For 17 crystals that contain cobalt, the mean nearest-neighbour distance and density below were calculated with PBE using SIESTA. Mean atomic mass is derived from composition and is not a calculated result.

\begin{tabular}{lrrr}
\hline
crystal & mean nearest-neighbour distance (Å) & mean atomic mass (u) & density (g/cm³) \\
\hline
Co2PdPtGe4 (Pm) & 2.430 & 88.7 & 9.689 \\
Ta2AlCo8Ir (Cm) & 2.537 & 87.7 & 11.778 \\
In2Co3 (R-3m) & 2.536 & 81.3 & 8.739 \\
Co5CuSn2 (Pmm2) & 2.540 & 74.5 & 9.306 \\
HfCoNiSi2 (C2) & 2.376 & 70.5 & 8.623 \\
MnCoNiPd (Pmm2) & 2.498 & 69.7 & 9.037 \\
AlCoAg (I4mm) & 2.525 & 64.6 & 7.591 \\
ZrTaCo4Si4 (C2/m) & 2.351 & 62.0 & 7.778 \\
Al4CoPt (I422) & 2.560 & 60.3 & 6.513 \\
CoNi6PdSi4Ge4 (Cm) & 2.342 & 57.5 & 7.175 \\
Al7Co4Pt (Pmmm) & 2.439 & 51.6 & 5.642 \\
VCoSi (Pnma) & 2.338 & 46.0 & 6.309 \\
Al8CoNi5Cu2 (Cmmm) & 2.508 & 43.5 & 5.872 \\
CoCuSi4 (R-3m) & 2.338 & 39.1 & 4.657 \\
ZnCoO2 (Cm) & 1.970 & 39.1 & 5.346 \\
CoO (P4\_2/mmc) & 1.884 & 37.5 & 6.431 \\
CoF3 (ReO3 type) & 1.918 & 29.0 & 3.411 \\
\hline
\end{tabular}

Of these crystals, Ta2AlCo8Ir has the highest density, at 11.778 g/cm³, and CoF3 the lowest density, at 3.411 g/cm³. A higher mean atomic mass tends to go with a higher density. Against this, Al7Co4Pt has a higher mean atomic mass than CoO (51.6 u against 37.5 u) but a lower density (5.642 g/cm³ against 6.431 g/cm³). Although its atoms are heavier, Al7Co4Pt is the less dense of the two because they take up more room: 15.198 Å³ per atom against 9.674 Å³ for CoO.